For 13 single layers, the density of states near the Fermi level and work function were calculated with LDA using Quantum ESPRESSO 7.5, and the results are given below. The crystal structures had been relaxed with PBE before these calculations.

| crystal | DOS within 0.2 eV of the Fermi level (states/eV per atom) | work function (eV) |
|---|---|---|
| TaMoTe4 | 0.74 | 5.200 |
| ReWTe4 | 0.34 | 4.620 |
| Nb2PdSe2S4 | 0.18 | 5.889 |
| ReMoS4 | 0.55 | 4.748 |
| TaMoS4 | 0.45 | 6.206 |
| FeI2 | 1.39 | 5.188 |
| FeCl2 | 0.92 | 5.685 |
| CrSe2 | 0.88 | 5.660 |
| TiCl3 | 0.78 | 5.346 |
| PtMoS4 | 0.79 | 5.473 |
| FeBr2 | 1.12 | 5.426 |
| GeSnTe4 | 0.66 | 5.316 |
| TiWTe4 | 0.71 | 5.237 |

The work function showed no clear dependence on density of states near the Fermi level across the table. Averaged over the 4 crystals that contain tellurium, the work function was 5.093 eV. For the remaining crystals the mean was 5.513 eV. Of all entries, the work function of TaMoS4 was largest (6.206 eV), and that of ReWTe4 was smallest (4.620 eV).